### Crystals of space group P4/mmm: volume per atom and density

Calculations with PBE, run in the unnamed code, supply the volume per atom and density of the 11 crystals of space group P4/mmm in the table. Unlike the other columns, the mean atomic mass needs no calculation, since the formula fixes it.

```
crystal   volume per atom (Å³)  mean atomic mass (u)  density (g/cm³)
Sb5O                     45.24                 104.1              3.8
NaMg2Si2                 28.43                  25.6              1.5
LaTaO                    28.42                 112.0              6.5
ZrS2                     26.77                  51.8              3.2
Hf3B                     21.22                 136.6             10.7
CoSbH4                   18.41                  30.8              2.8
LaScF2                   17.42                  55.5              5.3
PtIr2                    15.87                 193.2             20.2
TiSi                     14.52                  38.0              4.3
Be3Al5                   13.55                  20.2              2.5
AlSi2N                   13.48                  24.3              3.0
```

PtIr2 has the highest density in the table, 20.2 g/cm³, and NaMg2Si2 the lowest, 1.5 g/cm³. The mean atomic mass and the density mostly rise together in this table. One exception involves Sb5O and LaScF2. Although Sb5O has the higher mean atomic mass, with 104.1 u against 55.5 u, its density of 3.8 g/cm³ is lower than that of LaScF2, 5.3 g/cm³. The lower density of Sb5O compared with LaScF2 comes from a larger volume per atom: 45.24 Å³, against 17.42 Å³. This outweighs the heavier atoms of Sb5O.